This table holds calculated Poisson's ratio, volume per atom, Debye temperature and longitudinal speed of sound of 14 crystals of space group Pm. Method: MACE-MPA-0, program: MACE.

| crystal | Poisson's ratio | volume per atom (Å³) | elastic Debye temperature (K) | longitudinal speed of sound (km/s) |
|---|---|---|---|---|
| Ti3TaNbRu5 | 0.38 | 15.088 | 315 | 5.3 |
| Cu2AgPd3Sn2 | 0.37 | 16.300 | 223 | 3.8 |
| Cu5AgSn2 | 0.37 | 15.282 | 235 | 3.8 |
| NiAgPt2Si4 | 0.36 | 14.910 | 296 | 4.6 |
| CoNi2Cu3Sn2 | 0.35 | 13.474 | 307 | 4.6 |
| AlCd2Pd | 0.34 | 19.343 | 203 | 3.3 |
| Fe3Ni5 | 0.31 | 11.350 | 446 | 5.8 |
| Cs3RbPb4Br12 | 0.30 | 40.227 | 104 | 2.0 |
| ZrHfCoP | 0.29 | 16.286 | 353 | 5.0 |
| AlGa2As2P | 0.29 | 22.597 | 352 | 5.5 |
| Mn2FeCo2Ni7 | 0.28 | 11.336 | 503 | 6.1 |
| TiSbTe2Se2 | 0.27 | 30.779 | 126 | 2.1 |
| TaNbMo2As8 | 0.26 | 17.604 | 406 | 5.6 |
| ZnSiH2O4 | 0.21 | 7.805 | 714 | 7.1 |

The Debye temperature and the volume per atom tend to move in opposite directions: a higher Debye temperature mostly comes with a smaller volume per atom. An exception: TaNbMo2As8 has a higher Debye temperature than NiAgPt2Si4 (406 K against 296 K), while its volume per atom is larger (17.604 Å³ against 14.910 Å³). Cs3RbPb4Br12 has the largest volume per atom in the table, 40.227 Å³, and ZnSiH2O4 the smallest, 7.805 Å³. Split by whether they contain nickel, the crystals give mean volume per atom values of 12.768 Å³ (4 crystals) and 20.131 Å³ (the rest).